This table gives effective electron mass, band gap, formation energy and effective hole mass for 10 crystals of space group P-42_1m. The values are not measured. They were calculated with r2SCAN, using VASP 6.6.1.

| crystal | electron mass (mₑ) | band gap (eV) | formation energy (eV/atom) | hole mass (mₑ) |
|---|---|---|---|---|
| WSe3 | 1.68 | 0.6 | -0.08 | 1.08 |
| GeSnO4 | 0.22 | 1.8 | -1.84 | 1.47 |
| SnSiO4 | 0.31 | 2.9 | -2.29 | 1.54 |
| TiGeO4 | 1.49 | 2.0 | -2.57 | 1.64 |
| ZrGeO4 | 0.81 | 3.1 | -2.71 | 1.97 |
| HfGeO4 | 0.48 | 3.2 | -2.79 | 1.89 |
| HfSnO4 | 0.43 | 3.4 | -2.87 | 1.70 |
| Sr2CdSi2O7 | 0.46 | 4.0 | -2.95 | 2.59 |
| KLaZrSnO6 | 0.44 | 3.6 | -2.96 | 1.40 |
| HfSiO4 | 1.60 | 3.7 | -3.24 | 2.14 |

As a rule of thumb for this table, the larger the effective hole mass, the larger the band gap. Not every pair of crystals follows it. The tendency does not hold for TiGeO4 and KLaZrSnO6. For TiGeO4, the effective hole mass is 1.64 mₑ and the band gap is 2.0 eV. For KLaZrSnO6, they are 1.40 mₑ and 3.6 eV. So TiGeO4 has the larger effective hole mass but the smaller band gap. Likewise, ZrGeO4 does not follow the tendency when set against HfSnO4. With 1.97 mₑ, ZrGeO4 has the larger effective hole mass, while HfSnO4 has 1.70 mₑ. The band gap of ZrGeO4, however, is smaller: 3.1 eV, where HfSnO4 has 3.4 eV. Consider the series HfSiO4 2.14 mₑ, HfGeO4 1.89 mₑ, HfSnO4 1.70 mₑ. One element is replaced by the next one down the same group, and each time the effective hole mass decreases.